The transverse speed of sound and elastic constant C44 of crystals that contain arsenic from calculations

In this section we compare 15 crystals that contain arsenic. With PET-OMAD-S in UPET 0.3.1, we calculate their transverse speed of sound and elastic constant C44, which the table lists.

```
crystal	structure	transverse speed of sound (km/s)	C44 (GPa)
GaB2SbAs2	P3m1	3.2	51.5
NbAs	I4_1md	3.0	76.4
In4AsP3	P-43m	2.5	40.4
Ga3Sb2As	I-4m2	2.3	39.4
AlIn3As4	P3m1	2.2	22.1
In3As2P	P3m1	2.2	22.9
In3As2P	I-4m2	2.2	35.8
In4As3P	I-42m	2.2	36.2
BaRu2As2	I4/mmm	2.2	34.1
In6As5P	P3m1	2.2	22.8
Ga6As	R-3m	2.1	20.9
In5Sb3As2	I-4m2	2.0	29.2
In4BSb4As	R3m	1.9	19.5
Ag3As	Cu3Au type	1.7	30.1
K4ZnAs2	R-3m	1.6	2.9
```

- The transverse speed of sound and the elastic constant C44 mostly rise together: a higher transverse speed of sound usually comes with a higher elastic constant C44.
- Compared with Ag3As, AlIn3As4 goes against the trend. It has a higher transverse speed of sound, 2.2 km/s instead of 1.7 km/s, and still its elastic constant C44 of 22.1 GPa is lower than the 30.1 GPa of Ag3As.
- Of all the crystals here, GaB2SbAs2 shows the highest transverse speed of sound, at 3.2 km/s, while K4ZnAs2 shows the lowest transverse speed of sound, at 1.6 km/s.